Degree of spin polarisation near the Fermi level and maximum atomic spin moment across crystals that contain carbon

This table holds calculated values of the degree of spin polarisation near the Fermi level and maximum atomic spin moment for 12 crystals that contain carbon. The calculations were done in FLEUR at the WC level. We take the crystal structures as relaxed earlier with PBE.

| crystal | structure | degree of spin polarisation (%) | max. spin moment of an atom (μB) |
|---|---|---|---|
| Zr3VCN3 | Amm2 | 9 | 0.6 |
| Cr3Ga2Fe3C2 | P-4m2 | 16 | 1.3 |
| Cr2CN | P-3m1 | 39 | 0.9 |
| V3C2F | P-4m2 | 17 | 0.5 |
| Ga2Fe3Mo3C2 | P-4m2 | 25 | 1.7 |
| VC | WC type | 9 | 0.4 |
| Hf3VCN3 | Amm2 | 11 | 0.7 |
| NbVC2 | P-6m2 | 2 | 0.4 |
| CoBC | P-6m2 | 86 | 1.6 |
| HfCrCN | P4/mmm | 46 | 2.2 |
| TaCrC2 | P4/mmm | 45 | 2.0 |
| TiW3CN3 | P3m1 | 9 | 0.2 |

Among these crystals, HfCrCN has the largest maximum atomic spin moment, at 2.2 μB, and TiW3CN3 the smallest maximum atomic spin moment, at 0.2 μB. Crystals with a larger maximum atomic spin moment mostly have a higher degree of spin polarisation near the Fermi level as well, although this is a tendency rather than a strict rule. An exception appears with Hf3VCN3 and V3C2F. The degree of spin polarisation near the Fermi level of Hf3VCN3 is lower (11 %, against 17 % for V3C2F), even though Hf3VCN3 has the larger maximum atomic spin moment (0.7 μB, against 0.5 μB).